**Calculated density and effective electron mass of crystals that contain oxygen**

The values in the table below are the density and effective electron mass of 14 crystals that contain oxygen, calculated with r2SCAN using the unnamed plane-wave code.

```
crystal,density (g/cm³),electron mass (mₑ)
K2GaBO4 (F-43m),3.44,0.4
Mg2ZrO4 (I-42d),3.57,0.5
SrCa2O3 (Immm),3.78,0.4
BaSc2TiO6 (R32),4.68,1.1
ZrSiO4 (P2_1/c),5.05,1.0
BaCaTi2O6 (Fm-3m),5.06,0.6
Ba2CuAgO3 (Cm),5.34,0.8
MgGa2O4 (Imma),5.35,0.3
NbGa2SbO8 (Cm),5.38,0.4
La2ScAlO6 (R3),5.54,1.1
SiGe2SnO8 (Imm2),6.07,0.3
BaHfTi2O7 (Imma),6.42,1.0
SrTi2PbO6 (Imm2),6.59,0.8
BaZr2PbO6 (Pmm2),7.00,0.7
```

The density and the effective electron mass do not seem to be connected in any obvious way here. No crystal in the table has a density above that of BaZr2PbO6, which is 7.00 g/cm³, or below that of K2GaBO4, which is 3.44 g/cm³. With a density of 5.05 g/cm³, ZrSiO4 is almost level with BaCaTi2O6 at 5.06 g/cm³, but the effective electron mass is 1.0 mₑ for ZrSiO4 and 0.6 mₑ for BaCaTi2O6.